Using the unnamed code with LDA, formation energy and density were calculated for 10 crystals of three elements. The table gives the results. The column for mean atomic mass is taken from the formula of each crystal.

| crystal | formation energy (eV/atom) | mean atomic mass (u) | density (g/cm³) |
|---|---|---|---|
| MnNiGe (P6_3/mmc) | −0.213 | 62.1 | 9.0 |
| NbGe3O8 (Cmmm) | −1.790 | 36.6 | 6.6 |
| Hf3NbO8 (Cmmm) | −3.519 | 63.0 | 10.2 |
| MnNiSi (P6_3/mmc) | −0.451 | 47.2 | 7.4 |
| MnNiSn (P6_3/mmc) | −0.019 | 77.4 | 9.4 |
| MnGaNi (P6_3/mmc) | −0.200 | 61.1 | 8.8 |
| NbSi3O8 (Cmmm) | −2.319 | 25.4 | 5.0 |
| BaSiO3 (cubic perovskite) | −2.979 | 42.7 | 6.8 |
| Si7Ge2C5 (R3m) | 0.059 | 28.7 | 3.7 |
| Ti3NbO8 (Cmmm) | −3.096 | 30.4 | 5.5 |

Between Hf3NbO8 (−3.519 eV/atom) and Si7Ge2C5 (0.059 eV/atom) lies the whole spread of formation energy in this table. The formation energy and the mean atomic mass do not follow each other in any clear way here. Series with one element replaced by the next heavier one in its group: MnNiSi −0.451 eV/atom, MnNiGe −0.213 eV/atom, MnNiSn −0.019 eV/atom. The formation energy increases at each step. Mean formation energy: −2.741 eV/atom for the 5 crystals that contain oxygen, −0.165 eV/atom for all others.

Usually LDA underestimates volumes a little, so the densities are a little high.